# Results for crystals of three elements: bulk modulus, entropy at 298 K and basal-plane thermal expansion coefficient at 300 K

The table below lists the bulk modulus, entropy at 298 K and basal-plane thermal expansion coefficient at 300 K of 7 crystals of three elements, calculated with PBEsol in VASP 6.6.1.

```
crystal,structure,bulk modulus (GPa),entropy at 298 K (J/(K·mol of atoms)),basal-plane thermal expansion coefficient at 300 K (×10⁻⁶/K)
KMgSb,P4/nmm,24.36,39.4,21.4
Zn2TeSe,R3m,56.53,38.6,9.0
Al2SbAs,P3m1,60.73,31.0,3.9
MgPb2S3,P-3m1,65.27,38.8,15.1
CaMg2N2,P-3m1,107.88,17.6,8.4
InAlN2,P3m1,162.24,16.9,4.3
ZrMoC2,P-6m2,293.38,16.6,5.2
```

At the top of the range for bulk modulus is ZrMoC2, with 293.38 GPa. At the bottom is KMgSb, with 24.36 GPa. On the whole, the entropy at 298 K is lower where the bulk modulus is higher.

MgPb2S3 and Zn2TeSe go against this tendency. The bulk modulus is higher for MgPb2S3 (65.27 GPa) than for Zn2TeSe (56.53 GPa), whereas the entropy at 298 K of MgPb2S3, 38.8 J/(K·mol of atoms), is higher than that of Zn2TeSe, 38.6 J/(K·mol of atoms). The mean bulk modulus is 65.84 GPa among the 3 crystals that contain magnesium and 143.22 GPa among the remainder.